**On the surface energy and mean nearest-neighbour distance of films that contain arsenic**

The table that follows gives calculated values of surface energy and mean nearest-neighbour distance for 12 films that contain arsenic. All calculations were run in UPET 0.3.1 with PET-OMat-S.

```
crystal	crystal structure	film	surface energy (J/m²)	mean nearest-neighbour distance (Å)
GaBAs2(11-20)	P3m1	9.3 Å	0.273	2.20
GaInSbAs(11-20)	P3m1	6.4 Å	0.291	2.60
SrCd2As2(10-11)	P-3m1	6.8 Å	0.340	2.79
FeAs4(001)	C2/c	14.8 Å	0.498	2.34
Ga2In2AsN3(11-20)	R3m	3.5 Å	0.543	1.99
AlGaInAs3(11-20)	P3m1	6.2 Å	0.557	2.50
AlGa2As3(11-20)	P3m1	10.0 Å	0.603	2.47
Y4ScAs5(001)	I4/m	8.5 Å	0.633	2.81
Ga3AsP2(010)	Cm	5.8 Å	0.674	2.38
CoAs2(001)	P2_1/c	5.3 Å	0.751	2.27
FeAsS(001)	P2_1/c	10.7 Å	0.990	2.22
ZrAs2(001)	Pnma	18.2 Å	1.175	2.70
```

At the upper end of the surface energy values stands ZrAs2(001) with 1.175 J/m². The lower end is held by GaBAs2(11-20), with 0.273 J/m². The mean nearest-neighbour distance gives little indication of the surface energy here. A mean surface energy of 0.490 J/m² holds for the 6 crystals that contain gallium, and one of 0.731 J/m² for all other entries. Between GaBAs2(11-20) and FeAsS(001), the mean nearest-neighbour distance hardly differs (2.20 Å compared with 2.22 Å), while the surface energy differs markedly (0.273 J/m² compared with 0.990 J/m²).